## Table of minimum optical phonon frequency, maximum zone-centre phonon frequency without LO shift, Debye temperature and elastic constant C44 for crystals of three elements

The table below lists minimum optical phonon frequency, maximum zone-centre phonon frequency without LO shift, Debye temperature and elastic constant C44 for 11 crystals of three elements. These are calculated values, obtained with r2SCAN+D3(BJ) using the unnamed code.

```
crystal      structure  min. optical phonon at Γ (cm⁻¹)  max. phonon at Γ, no LO shift (cm⁻¹)  elastic Debye temperature (K)  C44 (GPa)
LiMgBi    half-Heusler                           129.18                                   384                          213.5      29.37
MgCuBi    half-Heusler                           149.38                                   201                          258.9      42.36
Zn3TeS2          I-4m2                            62.44                                   312                          299.8      41.36
La2ReO5           P4/n                            69.26                                   764                          375.9      59.75
SrCa2F6         I4/mmm                           106.79                                   417                          457.6      33.82
NaNbO3             R-3                           167.86                                   799                          462.5      33.77
Al2AsP             R3m                            67.92                                   455                          471.1      42.56
GaInN2            R-3m                           131.67                                   602                          555.1     117.28
ZnSiN2           P-6m2                          −474.51                                   634                          603.8     133.33
ScInN2            R-3m                           142.25                                   609                          623.8      97.44
Sc3In2N5        I4/mmm                           113.47                                   647                          690.1     152.75
```

- If you compare elastic constants C44 and Debye temperatures, the crystals with the higher elastic constants C44 mostly also have the higher Debye temperatures.
- An example that does not fit is MgCuBi against NaNbO3: 42.36 GPa against 33.77 GPa in elastic constant C44, but 258.9 K against 462.5 K in Debye temperature, so the Debye temperature of MgCuBi is lower.
- The mean elastic constant C44 is 125.20 GPa for the 4 crystals that contain nitrogen and 40.43 GPa for all the others.

Keep in mind that the phonon table reports imaginary frequencies as negative values. A structure that has one is not stable in this form.